**Table of minimum direct gaps, crystals of space group Fd-3m that contain oxygen**

The table gives minimum direct gaps of 13 crystals of space group Fd-3m that contain oxygen. These are calculated values, obtained with PBE in CP2K. Geometry relaxation was done with a different method, PBEsol, before these calculations. Mean atomic mass is included for reference. It is derived from the formula alone.

| crystal | minimum direct gap (eV) | mean atomic mass (u) |
|---|---|---|
| Cd2Sb2O7 | 0.54 | 52.76 |
| Ta2Hg2O7 | 1.28 | 79.55 |
| Ta2Pb2O7 | 1.69 | 80.75 |
| V2Cd2O7 | 1.78 | 39.88 |
| Lu2Zr2O7 | 2.37 | 58.58 |
| Ca2Ta2O7 | 2.38 | 50.37 |
| Ta2Cd2O7 | 2.65 | 63.52 |
| Lu2Ti2O7 | 2.67 | 50.70 |
| Lu2Hf2O7 | 2.82 | 74.45 |
| La2Ti2O7 | 2.87 | 44.14 |
| Lu2Sn2O7 | 2.90 | 63.58 |
| Lu2Ge2O7 | 3.67 | 55.20 |
| La2Hf2O7 | 4.60 | 67.89 |

- La2Hf2O7 has the largest minimum direct gap in the table, at 4.60 eV. Cd2Sb2O7 has the smallest, at 0.54 eV.
- In this table the minimum direct gap and the mean atomic mass show no clear relation.
- Lu2Ti2O7 2.67 eV, Lu2Zr2O7 2.37 eV, Lu2Hf2O7 2.82 eV: one element steps down its group, but the minimum direct gap is not monotonic.
- Compare Lu2Hf2O7 and La2Ti2O7. Minimum direct gap: 2.82 eV and 2.87 eV, almost equal. Mean atomic mass: 74.45 u and 44.14 u, clearly apart.